We calculated the refractive index, static permittivity and density of 9 crystals that contain caesium with PBE, running the calculations in Quantum ESPRESSO 7.5. The table gathers the results.

```
crystal     structure  long-wavelength refractive index  static relative permittivity  density (g/cm³)
Cs2Na2TeS      P2_1/m                              2.03                          10.2             3.61
Cs2PbF6         Fm-3m                              1.46                           9.3             4.52
CsNaS          P4/nmm                              1.96                          10.2             3.34
CsRbH2         P4/mmm                              1.71                          12.1             2.98
Cs2GaAgF6       Fm-3m                              1.61                           9.7             5.13
Cs2GeCl6        Fm-3m                              1.66                           6.3             3.08
CsRbSr2Cl6       Amm2                              1.60                           6.8             2.92
CsCu3S2         P-3m1                              2.21                           7.2             3.82
Cs2SnCl6        Fm-3m                              1.64                           6.9             3.20
```

The static permittivity and the density do not follow each other in any clear way across these crystals. Group the crystals by whether they contain chlorine. The 3 that do have a mean density of 3.07 g/cm³, the others one of 3.90 g/cm³. For density, the table runs from 2.92 g/cm³ for CsRbSr2Cl6 up to 5.13 g/cm³ for Cs2GaAgF6.